# Films that contain bismuth: mean nearest-neighbour distance, surface energy and density of states near the Fermi level

The following table contains the mean nearest-neighbour distance, surface energy and density of states near the Fermi level of 10 films that contain bismuth. None of the values are measured. They were obtained from calculations with PBE in the unnamed plane-wave code.

```
crystal          crystal structure    film  mean nearest-neighbour distance (Å)  surface energy (J/m²)  DOS within 0.2 eV of the Fermi level (states/eV per atom)
HfPdBi(110)                   I4mm  11.9 Å                               2.8224                  0.982                                                       0.72
Y2BiO2(100)                 I4/mmm   7.8 Å                               2.3712                  0.893                                                       0.23
RuBiO3(11-20)                  R3c   8.7 Å                               2.0567                  0.797                                                       0.70
PtBi2(10-10)                  P31m  17.3 Å                               2.7778                  0.656                                                       0.54
CuBi(11-20)              NiAs type  11.1 Å                               2.6899                  0.579                                                       0.51
CuAuSnBi(11-20)               P3m1   6.7 Å                               2.7067                  0.562                                                       0.52
PdBi2(010)                    C2/m   6.5 Å                               2.8253                  0.539                                                       0.52
GaBi(100)                   P4/nmm   9.3 Å                               2.8837                  0.388                                                       0.42
PbBi(110)                   P4/mmm  15.0 Å                               3.4290                  0.347                                                       0.65
ZnSiBi2(11-20)                 R3m   6.8 Å                               2.6598                  0.208                                                       0.52
```

The density of states near the Fermi level ranges from 0.23 states/eV per atom for Y2BiO2(100) to 0.72 states/eV per atom for HfPdBi(110). Sorting the crystals by surface energy reveals no consistent pattern in their density of states near the Fermi level.